The table holds calculated lattice parameter a, longitudinal speed of sound and transverse speed of sound of 7 crystals with the fcc structure. Method: MEAM. Program: LAMMPS.

| crystal | a (Å) | longitudinal speed of sound (km/s) | transverse speed of sound (km/s) |
|---|---|---|---|
| Co | 3.5366 | 5.942 | 3.16 |
| Cu | 3.6133 | 4.856 | 2.40 |
| Ir | 3.8400 | 5.458 | 3.16 |
| Pt | 3.9174 | 4.185 | 1.75 |
| Al | 4.0446 | 6.621 | 3.29 |
| Mg | 4.5273 | 5.928 | 3.24 |
| Zr | 4.5328 | 4.796 | 2.49 |

The transverse speed of sound is highest for Al (3.29 km/s) and lowest for Pt (1.75 km/s). Crystals with a higher longitudinal speed of sound mostly have a higher transverse speed of sound as well. Compare Co and Mg. For Co, the longitudinal speed of sound is 5.942 km/s, for Mg it is 5.928 km/s. So the longitudinal speed of sound of Co is higher. But the transverse speed of sound of Co, 3.16 km/s, is lower than that of Mg, 3.24 km/s.